## Densities of states near the Fermi level across crystals that contain lithium, as calculated

FLEUR MaX-R8.1 calculations at the PBEsol level supplied the densities of states near the Fermi level of the 17 crystals that contain lithium collected here. All geometries had first been relaxed with PBE, a different method from the one used here. The mean atomic mass column is read off the formula, not computed in the runs.

```
crystal	structure	mean atomic mass (u)	DOS within 0.2 eV of the Fermi level (states/eV per atom)
Li2Bi	cubic Laves	74.29	0.53
CaLi4HgSn2	R-3m	63.23	0.36
LiCuSn2	P-3m1	76.98	0.35
LiAl	Fd-3m	16.96	0.17
Li2GaPt	F-43m	69.67	0.35
Li2Pt	P6_3/mmc	69.65	0.14
LiPd2Sn	Heusler	84.62	0.41
Li2ScTaRh4	R-3m	81.43	0.46
Li2F	CdI2 type	10.96	0.14
K2LiFeH6	P4/mmm	14.70	0.54
CaLiCu4	Cmmm	50.20	0.40
LiAgSnSb2	P-4m2	95.41	0.17
Li2Y2MgSn	P-6m2	55.78	0.93
Li2Ag5	C2/m	79.03	0.29
Li2LuIn	Heusler	75.92	0.22
LiZn2Au	Heusler	83.67	0.26
CaLi5	P6/mmm	12.46	0.60
```

As far as this table goes, density of states near the Fermi level and mean atomic mass appear unrelated.